Calculated density and mean nearest-neighbour distance of crystals of two elements

Below are 9 crystals of two elements with their density and mean nearest-neighbour distance, as calculated using VASP 6.6.1 with PBEsol. The mean atomic mass is not a calculated result. It follows directly from the formula.

| crystal | structure | density (g/cm³) | mean atomic mass (u) | mean nearest-neighbour distance (Å) |
|---|---|---|---|---|
| Al5Cd2 | I4/mmm | 4.765 | 51 | 2.8748 |
| Cu5Pt | P-3m1 | 11.626 | 85 | 2.5224 |
| BaPt5 | P6/mmm | 16.225 | 185 | 2.7631 |
| CaSe | P6_3/mmc | 3.181 | 60 | 2.8682 |
| VPd3 | Cu3Au type | 10.883 | 93 | 2.7131 |
| Mo2Si | P-31m | 7.040 | 73 | 2.4031 |
| RbCl | CsCl type | 3.417 | 60 | 3.3667 |
| Co2Pd | C2/c | 10.404 | 75 | 2.4870 |
| CuSn3 | C2/m | 7.679 | 105 | 2.7799 |

Crystals with a higher mean atomic mass mostly have a higher density as well, though not in every case. Compare CuSn3 with Cu5Pt. The mean atomic mass of CuSn3 is higher (105 u against 85 u), yet its density (7.679 g/cm³) is lower than that of Cu5Pt (11.626 g/cm³).

Volume per atom explains the result: 22.7 Å³ for CuSn3 against 12.2 Å³ for Cu5Pt. This more than offsets the heavier atoms of CuSn3 and makes it the less dense crystal. At the top of the density range sits BaPt5 with 16.225 g/cm³. At the bottom is CaSe with 3.181 g/cm³.